**Results for crystals of space group R3: density, elastic constant C44 and longitudinal speed of sound**

This table gives the density, elastic constant C44 and longitudinal speed of sound of 7 crystals of space group R3 as calculated with MACE-MPA-0 in MACE.

\begin{tabular}{lrrr}
\hline
crystal & density (g/cm³) & C44 (GPa) & longitudinal speed of sound (km/s) \\
\hline
Na2VBiO6 & 5.4 & 25.3 & 4.78 \\
Ti3CuAgP6TeO24 & 3.4 & 26.1 & 6.09 \\
InCuGeSnO6 & 6.5 & 29.9 & 5.36 \\
Al3GaS6 & 3.2 & 31.4 & 6.78 \\
Sc2SnPbO6 & 6.3 & 50.7 & 5.79 \\
Lu3GaO6 & 9.1 & 70.2 & 5.24 \\
TiAl3O6 & 4.1 & 99.5 & 9.44 \\
\hline
\end{tabular}

The longitudinal speed of sound and the density move mostly in opposite directions: a higher longitudinal speed of sound usually goes with a lower density. Compare InCuGeSnO6 with Na2VBiO6: although InCuGeSnO6 has the higher longitudinal speed of sound, 5.36 km/s as opposed to 4.78 km/s, its density (6.5 g/cm³) is higher than that of Na2VBiO6 (5.4 g/cm³).